A table of minimum direct gaps for crystals that contain silicon

For this table we took 16 crystals that contain silicon and ran PW91 calculations in SIESTA 5.4.2 to get their minimum direct gaps. The geometries came from an earlier relaxation with PBEsol. We did not compute the mean atomic mass. We just read it off the chemical formula.

```
crystal             mean atomic mass (u)  minimum direct gap (eV)
Zr2HfSiO8 (P-4m2)                   43.1                      1.8
TiSiSn2O8 (P3m1)                    36.8                      2.9
Si2GeO6 (C222)                      25.0                      4.7
Si3Ge3N8 (P-6)                      29.6                      3.3
Cd4SiGeO8 (P3m1)                    48.5                      1.1
Hf3Si3N8 (Pm)                       52.3                      2.2
SiC (zinc blende)                   20.0                      4.6
HfSiSn2O8 (P3m1)                    47.7                      2.7
Si4SnC5 (R3m)                       29.1                      2.7
HfTiSiSnO8 (I-4m2)                  41.8                      2.8
Hf2SiGeO8 (Pm)                      48.8                      2.5
ZrSiSn2O8 (P3m1)                    40.4                      2.8
Si2N2O (Cmc2_1)                     20.0                      5.2
Zr3SiO8 (P-4m2)                     35.8                      1.7
SiPbC2 (P3m1)                       64.8                      0.6
VCoNiSi3 (R3m)                      42.1                      0.9
```

Of all the crystals, Si2N2O had the largest minimum direct gap, 5.2 eV, and SiPbC2 had the smallest minimum direct gap, 0.6 eV. When we lined up mean atomic mass against minimum direct gap, the crystals with a higher mean atomic mass mostly had a smaller minimum direct gap, though not in every case. One exception was HfSiSn2O8 against Zr3SiO8. HfSiSn2O8 had the higher mean atomic mass (47.7 u against 35.8 u), yet its minimum direct gap was larger, 2.7 eV against 1.7 eV. Going down the group in the series TiSiSn2O8 2.9 eV, ZrSiSn2O8 2.8 eV, HfSiSn2O8 2.7 eV, the minimum direct gap fell at every step. For HfTiSiSnO8 and VCoNiSi3 the mean atomic mass was practically the same (41.8 u and 42.1 u), while the minimum direct gap was not, with 2.8 eV for HfTiSiSnO8 and 0.9 eV for VCoNiSi3.

The calculations said nothing about whether all of these crystals can be made. A few of them exist only on paper.